Below are the volume per atom, density and formation energy of 11 crystals of space group Pm, obtained from PBE calculations in the unnamed plane-wave code. The mean atomic mass requires no calculation, since the formula alone fixes it.

```
crystal	volume per atom (Å³)	density (g/cm³)	mean atomic mass (u)	formation energy (eV/atom)
Li2Zn2GaSb	18.62	5.00	56	-0.2651
NiPdSi4Ge2	16.85	5.21	53	-0.0700
ZrTiTa2Si3Ge	16.64	8.20	82	-0.3574
Mn2Rh2SbAs3	15.90	8.64	83	-0.3015
ZrSi3Ge2C2	15.40	4.65	43	-0.0204
NiPt3Si2Ge2	15.38	11.41	106	-0.5403
HfTi7Si8	15.23	5.03	46	-0.7709
PtRu3SiGe3	15.07	10.25	93	-0.3693
Pt2Ru2Si3Ge	14.75	10.54	94	-0.5995
Ti4CoNi2IrSi4	13.57	6.86	56	-0.8642
Co2Pd2SiGe	13.17	9.07	72	-0.3671
```

- Ordered by formation energy, the crystals fall roughly into the same order of volume per atom.
- Compared with HfTi7Si8, Co2Pd2SiGe has a higher formation energy (-0.3671 eV/atom against -0.7709 eV/atom) but a smaller volume per atom (13.17 Å³ against 15.23 Å³), contrary to the trend.
- Splitting the table into the 3 crystals that contain titanium and the rest gives a mean formation energy of -0.6642 eV/atom for the first group and -0.3166 eV/atom for the second.
- ZrSi3Ge2C2 has the highest formation energy in the table, at -0.0204 eV/atom, and Ti4CoNi2IrSi4 the lowest, at -0.8642 eV/atom.